### Summary of volume per atom and density across crystals of space group P4/mbm

The table lists volume per atom and density for 16 crystals of space group P4/mbm, calculated with PET-MAD-S 1.6 in UPET. The mean atomic mass follows directly from the formula and is not a calculated value.

```
crystal   volume per atom (Å³)  density (g/cm³)  mean atomic mass (u)
La2Pd2Pb                 25.73              9.0                139.57
CsSnI3                   47.42              4.4                126.46
KBaI3                    54.33              3.4                111.43
Ga5W2                    15.88             10.7                102.33
KSrI3                    48.25              3.5                101.48
Hf2AlNi2                 15.79             10.5                100.27
KCaI3                    43.61              3.5                 91.98
Y2MgSb2                  26.88              5.5                 89.13
Li2Sn5                   23.49              6.1                 86.78
Zr3Ga2                   19.99              6.9                 82.62
Ga5Mo2                   15.61              8.2                 77.22
Al2Mo3                   15.19              7.5                 68.36
V2Ga5                    14.91              7.2                 64.36
Sr2MgWO6                 12.68              6.3                 47.94
V3B2                      9.80              5.9                 34.89
K3SiF7                   14.59              2.9                 25.31
```

The volume per atom ranges from 9.80 Å³ for V3B2 to 54.33 Å³ for KBaI3. Crystals with a higher mean atomic mass mostly have a larger volume per atom.

The comparison between La2Pd2Pb and KSrI3 breaks the pattern. The mean atomic mass is 139.57 u for La2Pd2Pb and 101.48 u for KSrI3, but the volume per atom of La2Pd2Pb, 25.73 Å³, is smaller than the 48.25 Å³ found for KSrI3. Replacing one element by the next one down its group raises the volume per atom at every step: KCaI3 43.61 Å³, KSrI3 48.25 Å³, KBaI3 54.33 Å³.